Mean nearest-neighbour distance and Debye temperature for a set of crystals that contain gallium

Listed below are the calculated mean nearest-neighbour distance and Debye temperature of 18 crystals that contain gallium. The calculations were done with PET-OMat-S in UPET 0.3.1. No calculation is needed for the mean atomic mass, which follows from the formula.

<table>
<tr><th>crystal</th><th>mean nearest-neighbour distance (Å)</th><th>elastic Debye temperature (K)</th><th>mean atomic mass (u)</th></tr>
<tr><td>Sc4GaInN6 (Pmmn)</td><td>2.21</td><td>676</td><td>37.37</td></tr>
<tr><td>ScGa5N6 (P-4m2)</td><td>1.99</td><td>558</td><td>39.80</td></tr>
<tr><td>ScAlGa3InN6 (R3)</td><td>1.97</td><td>543</td><td>40.00</td></tr>
<tr><td>Sc3GaIn2N6 (Pm)</td><td>2.22</td><td>523</td><td>43.19</td></tr>
<tr><td>Mn2GaCo4Si (P4/mmm)</td><td>2.44</td><td>520</td><td>55.43</td></tr>
<tr><td>Al2GaAsN2 (P3m1)</td><td>2.03</td><td>510</td><td>37.77</td></tr>
<tr><td>Ga2FeO4 (spinel)</td><td>2.03</td><td>510</td><td>37.04</td></tr>
<tr><td>Y2ScGaN4 (R-3m)</td><td>2.30</td><td>474</td><td>43.56</td></tr>
<tr><td>GaNi6Si2 (P-62m)</td><td>2.37</td><td>460</td><td>53.12</td></tr>
<tr><td>AlGa3In2P6 (Pm)</td><td>2.41</td><td>372</td><td>54.30</td></tr>
<tr><td>AlGa2In2P5 (Imm2)</td><td>2.43</td><td>366</td><td>55.09</td></tr>
<tr><td>Ga3Fe3Co4Ni2 (P-3m1)</td><td>2.46</td><td>339</td><td>60.82</td></tr>
<tr><td>Al3GaIn4As4P4 (P1)</td><td>2.47</td><td>321</td><td>64.60</td></tr>
<tr><td>Hf3ZnGa3Co2 (P-6)</td><td>2.56</td><td>321</td><td>103.10</td></tr>
<tr><td>Al2Ga2SbAs3 (R3m)</td><td>2.52</td><td>317</td><td>67.49</td></tr>
<tr><td>Ga6Sb3As2P (Pm)</td><td>2.51</td><td>281</td><td>80.37</td></tr>
<tr><td>GaInSbP (R3m)</td><td>2.56</td><td>264</td><td>84.32</td></tr>
<tr><td>AlGa2Sb3 (I-4m2)</td><td>2.69</td><td>262</td><td>88.62</td></tr>
</table>

The Debye temperature ranges from 262 K for AlGa2Sb3 to 676 K for Sc4GaInN6. Looking down the table, one sees that the mean nearest-neighbour distance mostly runs opposite to the Debye temperature: crystals with a higher Debye temperature usually have a smaller mean nearest-neighbour distance. Mn2GaCo4Si is an exception to this trend: its Debye temperature is higher than that of Y2ScGaN4 (520 K against 474 K), yet its mean nearest-neighbour distance is larger (2.44 Å against 2.30 Å). The mean Debye temperature is 547 K for the 6 crystals that contain nitrogen and 361 K for all other entries.